For 9 nitrogen-doped crystals, the substitution energy and distance to the site's neighbours were calculated with MACE-MPA-0+D3(BJ) using MACE and are given below.

| crystal | crystal structure | defect | substitution energy (eV) | mean distance to neighbours (Å) |
|---|---|---|---|---|
| La2O3 | P-3m1 | N-doped, cell of 30 atoms | 4.67 | 2.3511 |
| SnS2 | P6_3mc | N-doped, cell of 24 atoms | 2.72 | 2.1837 |
| HfSnO4 | P-3m1 | N-doped, cell of 24 atoms | 4.74 | 2.1621 |
| LiCuAg6O4 | I222 | N-doped, cell of 24 atoms | 2.77 | 2.0500 |
| Na3SbO3 | I-43m | N-doped, cell of 28 atoms | 4.94 | 1.9637 |
| MgZn2O3 | Pmm2 | N-doped, cell of 48 atoms | 4.82 | 1.9603 |
| SiGeO4 | P2_1 | N-doped, cell of 24 atoms | 4.83 | 1.7097 |
| SiO2 | P3_221 | N-doped, cell of 27 atoms | 5.20 | 1.6492 |
| LiBO2 | P2_1/c | N-doped, cell of 32 atoms | 5.49 | 1.3508 |

With 2.3511 Å, the distance to the site's neighbours of N-doped La2O3 is the largest in the table. That of N-doped LiBO2, 1.3508 Å, is the smallest. Crystals with a larger distance to the site's neighbours tend to have a lower substitution energy.

The tendency is not followed by N-doped La2O3 and N-doped SnS2. Although the distance to the site's neighbours of N-doped La2O3 is larger (2.3511 Å against 2.1837 Å), its substitution energy is higher than that of N-doped SnS2 (4.67 eV against 2.72 eV). N-doped SnS2 and N-doped HfSnO4 have nearly the same distance to the site's neighbours (2.1837 Å and 2.1621 Å), but clearly different values of substitution energy (2.72 eV and 4.74 eV). Only neutral defects are considered, and the exchange of atoms is taken to be with the pure elements.